Calculated formation energy and volume per atom are given for 8 crystals that contain magnesium. The calculations used PBE+D3 and were run in CP2K 2026.2.

```
crystal      structure  formation energy (eV/atom)  volume per atom (Å³)
MgZnCl4           Cmmm                      -1.504                 21.85
Mg2Cd2Te3Se         C2                      -0.735                 32.55
MgCuPBr         P4/mmm                      -0.272                 18.78
La2MgCu2        P4/mbm                      -0.129                 24.23
MgCuPI          P4/mmm                      -0.087                 21.03
MgAl5             P2/m                      -0.007                 16.84
MgAl7            P-6m2                       0.028                 16.72
MgSnN2            Ima2                       0.062                 17.15
```

MgSnN2 has the highest formation energy in this set (0.062 eV/atom). The lowest value is that of MgZnCl4 (-1.504 eV/atom). A higher formation energy mostly goes with a smaller volume per atom in this set. The tendency does not hold for Mg2Cd2Te3Se compared with MgZnCl4. With a higher formation energy (-0.735 eV/atom, against -1.504 eV/atom for MgZnCl4), Mg2Cd2Te3Se has a larger volume per atom, 32.55 Å³ against 21.85 Å³.